# Calculation of defect formation energy and density of states near the Fermi level for titanium vacancies

Calculated values of the defect formation energy and density of states near the Fermi level are reported here for 15 titanium vacancies. All calculations were carried out in VASP at the LDA level.

```
crystal     crystal structure                                                                 defect  defect formation energy (eV)  DOS within 0.4 eV of the Fermi level (states/eV per atom)
TiN                    I4/mmm  Ti vacancy, −4.5% biaxial strain in the (001) plane, cell of 31 atoms                        -0.699                                                       0.36
Ti4NbIr2Re               R-3m                            Ti vacancy (14-fold site), cell of 31 atoms                         1.491                                                       0.60
HfTi2N2O                 I4mm                     Ti vacancy (next to 5 N and 1 O), cell of 29 atoms                         2.033                                                       0.36
Y2Ti2SiGe                P4mm                                           Ti vacancy, cell of 23 atoms                         2.618                                                       1.19
TiMo                     Cmmm                                           Ti vacancy, cell of 31 atoms                         2.687                                                       1.04
TiMoN2                  P-6m2                                           Ti vacancy, cell of 35 atoms                         3.031                                                       0.31
Ti2InN               P6_3/mmc                                           Ti vacancy, cell of 31 atoms                         3.233                                                       0.45
ZrTiN2                 P4/mmm                                           Ti vacancy, cell of 31 atoms                         3.402                                                       0.39
HfTiSi2                Pmc2_1                             Ti vacancy (site 1 of 2), cell of 31 atoms                         3.507                                                       0.42
Ti2NbN3                  C2/m                             Ti vacancy (site 1 of 2), cell of 23 atoms                         3.685                                                       0.37
TiNi5                   F-43m                                           Ti vacancy, cell of 23 atoms                         3.742                                                       1.34
Ti3WN4                  P-3m1                             Ti vacancy (site 2 of 2), cell of 31 atoms                         3.936                                                       0.42
HfTi3Si8                 C222                             Ti vacancy (site 1 of 2), cell of 23 atoms                         4.132                                                       0.44
Ti4VCrC4                 C2/m                             Ti vacancy (site 1 of 2), cell of 29 atoms                         4.434                                                       0.56
Ti4CN3                   Pmmm                             Ti vacancy (site 1 of 3), cell of 31 atoms                         5.479                                                       0.30
```

The density of states near the Fermi level does not follow the defect formation energy in any clear way here. The energies listed are those of neutral defects, with the atoms added or removed taken from or given to the pure elements.